The table below gives ionisation energy and minimum direct gap for 9 films that contain silicon. All values were obtained from PBEsol calculations carried out in Quantum ESPRESSO 7.5.

```
crystal           crystal structure                    film  ionisation energy (eV)  minimum direct gap (eV)
SiO2(100)                      P2_1                   4.4 Å                    8.37                     5.55
Y2HfSiO7(010)                    Cm                   4.6 Å                    4.83                     3.47
Si2N2O(010)                  Cmc2_1                  11.0 Å                    6.62                     3.25
CdAg2SiTe4(100)               I-42m                  15.7 Å                    5.44                     0.86
Si4GeSn(010)                   Imm2         8.0 Å, H-capped                    4.44                     0.77
Zr3Si3Se4O8(001)                  –  8 Å, Se at the surface                    4.77                     0.77
SiGe(010)                      Ama2        16.6 Å, H-capped                    4.58                     0.70
SiPbC2(11-20)                  P3m1                   6.8 Å                    5.00                     0.31
HfSiC2(11-20)                P6_3mc                   5.0 Å                    3.93                     0.23
```

The minimum direct gap and the ionisation energy broadly rise together: a larger minimum direct gap usually goes with a higher ionisation energy. Si4GeSn(010) runs against this trend. Its minimum direct gap is larger than that of SiPbC2(11-20) (0.77 eV against 0.31 eV), yet its ionisation energy is lower (4.44 eV against 5.00 eV). The same kind of deviation appears for Y2HfSiO7(010) relative to CdAg2SiTe4(100), since Y2HfSiO7(010) combines a larger minimum direct gap (3.47 eV, compared with 0.86 eV) with a lower ionisation energy (4.83 eV, compared with 5.44 eV). Taking only the 4 crystals that contain oxygen, the mean ionisation energy comes to 6.15 eV. Over all other entries it is 4.68 eV. Of all entries, SiO2(100) shows the highest ionisation energy and HfSiC2(11-20) the lowest, at 8.37 eV and 3.93 eV respectively.